**Computed formation energy and density across crystals that contain barium**

The formation energy and density of 11 crystals that contain barium were computed in SevenNet 0.13.0 at the SevenNet-l3i5 level and are listed here.

| crystal | structure | formation energy (eV/atom) | density (g/cm³) |
|---|---|---|---|
| Ba2VAsN4 | P4mm | -0.5152 | 5.84 |
| Ba2SnPbSe6 | P4/mmm | -0.8174 | 5.67 |
| BaZrAl2Se6 | I-42m | -0.9597 | 5.23 |
| BaHgSeO | Pm | -1.2762 | 7.07 |
| BaPb3S2O10 | Cm | -1.6592 | 5.90 |
| BaBiO3 | cubic perovskite | -1.8050 | 7.55 |
| Ba3SrSn2O8 | Cm | -2.3436 | 6.13 |
| Ba3Nb2SnO9 | Cmmm | -2.5556 | 6.54 |
| BaTiO3 | Amm2 | -3.0938 | 5.71 |
| Ba3Zr2O7 | I4/mmm | -3.1304 | 5.87 |
| BaSrZr2O6 | Pmm2 | -3.2132 | 5.52 |

The density ranges from 5.23 g/cm³ for BaZrAl2Se6 to 7.55 g/cm³ for BaBiO3. Across the table, the formation energy says little about the density.